The table lists 12 crystals that contain oxygen with their density, band gap and volume per atom. We calculated these values with r2SCAN, using VASP.

```
crystal,structure,density (g/cm³),band gap (eV),volume per atom (Å³)
SiO2,rutile,4.27,6.49,7.8
TaO4F,I-4,7.16,0.08,10.2
TiO2,C2/m,4.02,2.63,11.0
MgZn3O4,Cm,4.98,1.81,11.9
MnO,R-3m,6.22,1.71,9.5
ZnO,P4_2/mnm,5.45,1.20,12.4
Zr3O,Cu3Au type,6.59,0.00,18.3
TiO2,R-3m,2.50,3.16,17.7
H7ClO3,Cc,1.44,5.90,9.5
GaH3O3,R-3,3.90,4.92,7.3
NiO,CsCl type,7.17,0.00,8.7
SnO,P4/nmm,6.28,0.42,17.8
```

We observe an inverse trend between the band gap and the density. Exceptions may occur. Compare SiO2 with TiO2 (R-3m). The band gap is larger for SiO2 (6.49 eV against 3.16 eV). The density is higher for SiO2 (4.27 g/cm³ against 2.50 g/cm³). The density reaches its maximum of 7.17 g/cm³ for NiO. Its minimum, 1.44 g/cm³, belongs to H7ClO3.